# Crystals that contain lead: volume per atom and band gap

The table lists the volume per atom and band gap of 10 crystals that contain lead, calculated with LAK in VASP.

```
crystal,structure,volume per atom (Å³),band gap (eV)
Pb2TeSe,P4/mmm,34.551,0.9
Si3Sn2Pb3,P3m1,33.162,0.0
MgPbS2,P4/mmm,23.805,0.4
Si3PbC4,P3m1,12.410,1.1
ZnPb3Se2S2,P3m1,33.266,1.4
Nb3Pb,Pm-3n,20.304,0.0
PbAs2O6,P-31m,12.999,3.2
NbPb2O4,I4/mmm,15.742,0.0
Mg2Pb,antifluorite,28.188,0.0
Ge4Sn3Pb,Amm2,31.593,0.0
```

The volume per atom and the band gap show no clear relation in this table.